Results for palladium vacancies in crystals that contain silicon, defect formation energy and density of states near the Fermi level

Here are calculated values for 11 palladium vacancies in crystals that contain silicon, covering defect formation energy and density of states near the Fermi level, obtained with r2SCAN using VASP 6.6.1.

\begin{tabular}{lrrrr}
\hline
crystal & crystal structure & defect & defect formation energy (eV) & DOS within 0.4 eV of the Fermi level (states/eV per atom) \\
\hline
Ti2PdIrSi4 & Pm & Pd vacancy, cell of 31 atoms & 0.93 & 0.44 \\
Pd6Si2Ge & P-62m & Pd vacancy (4-fold site), cell of 26 atoms & 1.33 & 0.23 \\
Pd5PtSi3 & Amm2 & Pd vacancy (site 1 of 3), cell of 35 atoms & 1.49 & 0.22 \\
PdPtSi & I-4m2 & Pd vacancy, cell of 23 atoms & 1.57 & 0.37 \\
PdPtSiGe & Pmc2\_1 & Pd vacancy, cell of 31 atoms & 1.66 & 0.26 \\
PdPt3Si4 & Pm & Pd vacancy, cell of 31 atoms & 1.66 & 0.25 \\
MnPd5Si & P4/mmm & Pd vacancy (11-fold site), cell of 27 atoms & 1.66 & 0.35 \\
Pd2Si & Pnma & Pd vacancy (4-fold site), cell of 23 atoms & 1.66 & 0.20 \\
Pd2PtIrSi4 & Pm & Pd vacancy (next to 2 Pd, 2 Pt and 6 Si), cell of 31 atoms & 2.10 & 0.22 \\
TiPd5Si & P4/mmm & Pd vacancy (11-fold site), cell of 27 atoms & 2.17 & 0.54 \\
FePdSi4 & R-3m & Pd vacancy, cell of 23 atoms & 2.86 & 0.36 \\
\hline
\end{tabular}

The Pd vacancy in FePdSi4 has the highest defect formation energy in the table at 2.86 eV, while the Pd vacancy in Ti2PdIrSi4 has the lowest at 0.93 eV. Sorting by density of states near the Fermi level tells little about the defect formation energy here, as the two do not appear to be related. The defect energies are for neutral defects, with atoms exchanged with the pure elements.